Calculated density and volume per atom for crystals that contain germanium

Table of density and volume per atom for 8 crystals that contain germanium. The calculations were done in VASP with PBE. The mean atomic mass is not a calculated result. It follows directly from the formula.

| crystal | structure | density (g/cm³) | volume per atom (Å³) | mean atomic mass (u) |
|---|---|---|---|---|
| MgGe2 | cubic Laves | 4.57 | 20.5 | 57 |
| PdRuGe3 | P4/mmm | 6.02 | 23.5 | 85 |
| FeGe | CsCl type | 8.79 | 12.1 | 64 |
| TiGe4 | I4/mmm | 5.85 | 19.2 | 68 |
| TaPt2Ge3 | P-4m2 | 11.52 | 19.0 | 132 |
| PdGe4 | Cmmm | 6.86 | 19.2 | 79 |
| SiGe3 | Cmmm | 5.52 | 18.5 | 61 |
| WGe | zinc blende | 9.18 | 23.2 | 128 |

The density of TaPt2Ge3 is highest in the table at 11.52 g/cm³, while that of MgGe2 is lowest at 4.57 g/cm³. There is a general tendency for a higher density to come with a higher mean atomic mass. FeGe and PdRuGe3 don't fit this. The density of FeGe is higher (8.79 g/cm³ vs. 6.02 g/cm³), but its mean atomic mass of 64 u is lower than the 85 u of PdRuGe3. Although the atoms of PdRuGe3 are heavier on average than those of FeGe, PdRuGe3 is the less dense one. Its volume per atom is 23.5 Å³ compared with 12.1 Å³, and that more than makes up for the extra mass.